Listed below are 16 crystals that contain sulfur with their minimum direct gaps, as computed with GLLB-SC in GPAW 26.7.0. The structures used here had been relaxed previously with a separate method, PBEsol. Unlike the other columns, the mean atomic mass is obtained directly from the formula and not from the calculations.

```
crystal	structure	mean atomic mass (u)	minimum direct gap (eV)
Cd6Te3Se2S	P3m1	103.9	0.8
Pb2TeS	R-3m	143.5	1.1
Zn3Hg3SeS5	P3m1	86.4	1.2
Pb6Te3Se2S	P3m1	151.3	1.6
BiSbS3	C2	85.4	2.1
Zn2Be2Te2SeS	P3m1	64.4	2.2
MgZr2PbS6	Pmm2	60.6	3.0
Zn2SeS	Pmc2_1	60.4	3.0
LiGaS2	P-3m1	35.2	3.3
SiGeSeS3	P1	46.0	3.6
B2CS	R3m	16.4	3.7
Ca2SeS	P4/mmm	47.8	4.2
Na3SbS3	R3c	41.0	4.4
Ba3SeS2	P-6m2	92.5	4.4
Al2S3	Cc	30.0	5.3
CaCdS2O8	Amm2	28.7	6.9
```

The largest and smallest values of the minimum direct gap are those of CaCdS2O8 (6.9 eV) and Cd6Te3Se2S (0.8 eV). The mean atomic mass tends to fall as the minimum direct gap rises across the table. Although Ba3SeS2 has a larger minimum direct gap than Zn2SeS (4.4 eV and 3.0 eV), its mean atomic mass of 92.5 u is higher than the 60.4 u of Zn2SeS. Averaged over the 4 crystals that contain tellurium, the minimum direct gap is 1.4 eV. Over the other crystals it is 3.8 eV.